The following values of distance to the site's neighbours, maximum gap near the Fermi level and substitution energy were calculated for 6 point defects in crystals that contain tellurium with PBE+D3(BJ), using GPAW 26.7.0.

```
crystal     crystal structure                      defect  mean distance to neighbours (Å)  max. gap near the Fermi level (eV)  substitution energy (eV)
MoTeSe                  P-6m2  As-doped, cell of 24 atoms                           2.5502                                0.21                      1.11
W2TeS3                   P3m1  Br-doped, cell of 24 atoms                           2.6507                                0.32                      1.83
Mo2TeSe3                 P3m1  Sb-doped, cell of 24 atoms                           2.7792                                0.52                      3.94
WMoTeSe3                 P3m1  Sb-doped, cell of 36 atoms                           2.7856                                0.50                      1.05
WMoTeS3                  P3m1  Sb-doped, cell of 24 atoms                           2.8058                                0.30                      0.89
Bi2Sb2Te5S                 Cm  Mg-doped, cell of 30 atoms                           2.9691                                0.50                     -0.92
```

In most cases, a larger distance to the site's neighbours goes with a lower substitution energy. The tendency does not hold for Sb-doped Mo2TeSe3 and As-doped MoTeSe. Although Sb-doped Mo2TeSe3 has the larger distance to the site's neighbours, 2.7792 Å compared with 2.5502 Å, its substitution energy of 3.94 eV is higher than the 1.11 eV of As-doped MoTeSe. The 3 crystals that contain sulfur have a mean substitution energy of 0.60 eV, the others one of 2.03 eV. Sb-doped Mo2TeSe3 and Sb-doped WMoTeSe3 match closely in distance to the site's neighbours (2.7792 Å, 2.7856 Å) but not in substitution energy (3.94 eV, 1.05 eV).

Neutral defects are assumed throughout. The reference for exchanged atoms is the pure elements.